Here you find calculated formation energy and band gap for 10 crystals of space group Cm. The method is PBEsol, and the program is CP2K.

```
crystal,formation energy (eV/atom),band gap (eV)
Ge5Pb3,0.25,0.000
Al2BSbAs2,0.02,0.000
Al5NiCu,-0.22,0.000
NbW4Si7Ge3,-0.26,0.000
Al2Ga3InAs6,-0.31,0.175
Co2NiPt5Si8,-0.68,0.000
Ba2CuAgO3,-1.57,1.462
W3GeSn2O15,-1.79,2.000
Ca4I5Br3,-1.98,3.345
LuIn3O6,-2.01,1.329
```

Group the crystals by whether they contain aluminium. The 3 that do have a mean band gap of 0.058 eV. Those that do not have a mean of 1.162 eV. Crystals with a larger band gap tend to have a lower formation energy. Not all crystals follow it. W3GeSn2O15 has a larger band gap than LuIn3O6, 2.000 eV versus 1.329 eV. Its formation energy, however, is higher: −1.79 eV/atom versus −2.01 eV/atom.